## Fermi velocity and density in a set of crystals of space group P4/nmm

For 11 crystals of space group P4/nmm, I computed the Fermi velocity and density with SIESTA at the LDA level, and the results are collected in the following table. The mean atomic mass is fixed by the formula of each crystal and is therefore not a calculated result.

```json
[
  {"crystal": "FeS", "mean atomic mass (u)": 44.0, "mean Fermi velocity (×10⁵ m/s)": 3.16, "density (g/cm³)": 4.9},
  {"crystal": "HfAg", "mean atomic mass (u)": 143.2, "mean Fermi velocity (×10⁵ m/s)": 5.13, "density (g/cm³)": 13.1},
  {"crystal": "IrRu", "mean atomic mass (u)": 146.6, "mean Fermi velocity (×10⁵ m/s)": 6.62, "density (g/cm³)": 18.0},
  {"crystal": "InBi", "mean atomic mass (u)": 161.9, "mean Fermi velocity (×10⁵ m/s)": 6.76, "density (g/cm³)": 9.3},
  {"crystal": "CuMo", "mean atomic mass (u)": 79.7, "mean Fermi velocity (×10⁵ m/s)": 4.13, "density (g/cm³)": 10.0},
  {"crystal": "CoSe", "mean atomic mass (u)": 69.0, "mean Fermi velocity (×10⁵ m/s)": 2.41, "density (g/cm³)": 7.1},
  {"crystal": "PdRu", "mean atomic mass (u)": 103.7, "mean Fermi velocity (×10⁵ m/s)": 4.73, "density (g/cm³)": 12.6},
  {"crystal": "CuW", "mean atomic mass (u)": 123.7, "mean Fermi velocity (×10⁵ m/s)": 4.11, "density (g/cm³)": 15.3},
  {"crystal": "MnS", "mean atomic mass (u)": 43.5, "mean Fermi velocity (×10⁵ m/s)": 2.51, "density (g/cm³)": 4.7},
  {"crystal": "GaSb", "mean atomic mass (u)": 95.7, "mean Fermi velocity (×10⁵ m/s)": 9.09, "density (g/cm³)": 7.0},
  {"crystal": "NiRu", "mean atomic mass (u)": 79.9, "mean Fermi velocity (×10⁵ m/s)": 3.61, "density (g/cm³)": 11.3}
]
```

The Fermi velocity is highest for GaSb and lowest for CoSe, with values of 9.09 ×10⁵ m/s and 2.41 ×10⁵ m/s. Where one crystal has a higher mean atomic mass than another, its Fermi velocity is in most cases higher too. HfAg does not fit this tendency: its mean atomic mass is higher than that of GaSb (143.2 u against 95.7 u), yet its Fermi velocity is lower (5.13 ×10⁵ m/s against 9.09 ×10⁵ m/s).

LDA generally gives slightly smaller volumes than measured, and hence slightly higher densities.